Crystals with the antifluorite structure: computed minimum direct gaps

We calculated the minimum direct gaps of 7 crystals with the antifluorite structure. The method was G0W0@PBEsol, and the program was VASP 6.6.1. The results are in the table. The geometries came from an earlier relaxation with PBE. No calculation was needed for the mean atomic mass. The formula fixed it.

| crystal | minimum direct gap (eV) | mean atomic mass (u) |
|---|---|---|
| K2Te | 3.5 | 69 |
| K2Se | 3.7 | 52 |
| K2S | 4.1 | 37 |
| Li2Te | 4.4 | 47 |
| Li2Se | 4.9 | 31 |
| Li2S | 5.9 | 15 |
| Li2O | 7.6 | 10 |

- A higher mean atomic mass generally went with a smaller minimum direct gap. This was a tendency, not a strict rule.
- An exception appeared with Li2Te. Its mean atomic mass of 47 u exceeded the 37 u of K2S. Its minimum direct gap of 4.4 eV was nonetheless larger than that of K2S, which was 4.1 eV.
- The mean minimum direct gap was 3.8 eV for the 3 crystals that contain potassium. It was 5.7 eV for all other crystals.